What follows is a table of density and volume per atom for 11 elemental crystals, computed with LDA in the unnamed code.

| crystal | density (g/cm³) | volume per atom (Å³) |
|---|---|---|
| Ca (Pm-3m) | 1.74 | 38.2 |
| C (C2/m) | 2.29 | 8.7 |
| C (Im-3m) | 2.85 | 7.0 |
| Si (Pm-3m) | 2.98 | 15.6 |
| Sc (P6/mmm) | 3.34 | 22.4 |
| C (Cmmm) | 3.52 | 5.7 |
| Lu (hcp) | 11.17 | 26.0 |
| Ru (Pm-3m) | 11.21 | 15.0 |
| Hf (Pm-3m) | 13.16 | 22.5 |
| Pt (Pm-3m) | 19.08 | 17.0 |
| W (bcc) | 19.81 | 15.4 |

Of all entries, Ca shows the largest volume per atom, 38.2 Å³, and C (Cmmm) the smallest, 5.7 Å³. In this table, volume per atom and density don't appear to be related in any clear way. Density is the mean atomic mass divided by the volume per atom. With mass in u and volume in Å³, multiplying by 1.6605 gives g/cm³. Between Si and W there is little difference in volume per atom (15.6 Å³ vs. 15.4 Å³), but a clear one in density (2.98 g/cm³ vs. 19.81 g/cm³).